## Calculated values: volume per atom, band gap and formation energy of crystals that contain strontium

This table gives calculated volume per atom, band gap and formation energy for 14 crystals that contain strontium. The calculations used r2SCAN+D3(BJ)-ATM and were run in the unnamed plane-wave code.

| crystal | structure | volume per atom (Å³) | band gap (eV) | formation energy (eV/atom) |
|---|---|---|---|---|
| SrB2 | P6/mmm | 13.8 | 0.000 | 0.0917 |
| SrSi2 | P6/mmm | 22.3 | 0.000 | -0.3845 |
| SrGe2 | P6/mmm | 25.2 | 0.000 | -0.4996 |
| SrGa2 | P6/mmm | 25.3 | 0.000 | -0.6100 |
| SrHgPI | Pmm2 | 33.9 | 1.129 | -0.9283 |
| SrAlGaSe4 | P4/nbm | 26.6 | 2.283 | -1.3519 |
| SrCa2As2 | P-3m1 | 30.1 | 1.889 | -1.4190 |
| Sr2ZnCu2S2O2 | I4/mmm | 15.5 | 1.321 | -1.7126 |
| SrLiO2 | P4/mmm | 13.1 | 0.000 | -2.0627 |
| SrCdO2 | P4/mmm | 14.9 | 0.610 | -2.1082 |
| BaSrO2 | P4/mmm | 19.2 | 2.590 | -2.8731 |
| SrCaO2 | P4/mmm | 15.4 | 3.852 | -3.1052 |
| SrCaHf2O6 | Cmmm | 13.3 | 4.279 | -3.6451 |
| SrHfO3 | Pnma | 13.6 | 4.791 | -3.6962 |

In most cases, a crystal with a higher formation energy than another has the smaller band gap of the two. Compared with SrLiO2, SrHgPI has a higher formation energy (-0.9283 eV/atom versus -2.0627 eV/atom) but a larger band gap (1.129 eV versus 0.000 eV), contrary to the general pattern.